# Crystals that contain scandium: calculated elastic constant C12, band gap, Debye temperature and elastic constant C11

For 15 crystals that contain scandium, the table shows the elastic constant C12, band gap, Debye temperature and elastic constant C11. These were obtained from PBE calculations in the unnamed plane-wave code.

| crystal | structure | C12 (GPa) | band gap (eV) | elastic Debye temperature (K) | C11 (GPa) |
|---|---|---|---|---|---|
| NaSc2HgTe4 | P4/mmm | 24 | 0.000 | 205.90 | 101 |
| NaSc2CuTe4 | P4/mmm | 20 | 0.000 | 241.93 | 102 |
| ScAs | rock salt | 33 | 0.000 | 402.31 | 192 |
| ScInN2 | P3m1 | 110 | 1.389 | 413.61 | 212 |
| ScP | rock salt | 37 | 0.000 | 540.50 | 219 |
| Sc2ZnO4 | spinel | 109 | 3.011 | 603.10 | 225 |
| ScGaN2 | P3m1 | 108 | 2.074 | 511.13 | 245 |
| ScNbInC | P6_3mc | 65 | 0.000 | 466.88 | 255 |
| LaSc2GaO6 | R3 | 134 | 4.296 | 499.51 | 271 |
| YScAl2O6 | P-3m1 | 122 | 3.837 | 690.24 | 274 |
| Sc2O3 | R-3c | 147 | 4.178 | 671.22 | 308 |
| KScTi2O6 | Fm-3m | 101 | 1.151 | 726.82 | 334 |
| ScInN2 | P4/nmm | 63 | 0.552 | 601.42 | 348 |
| ScN | rock salt | 106 | 0.000 | 878.20 | 385 |
| Sc3AlN4 | R-3m | 117 | 0.272 | 876.61 | 418 |

Most crystals with a larger band gap also have a higher elastic constant C12. The rule is not strict. ScGaN2 and Sc3AlN4 go against this tendency. The band gap of ScGaN2 is larger, 2.074 eV against 0.272 eV. Yet its elastic constant C12 is lower, 108 GPa against 117 GPa. The band gap averages 3.295 eV over the 5 crystals that contain oxygen. Over the rest it averages 0.429 eV.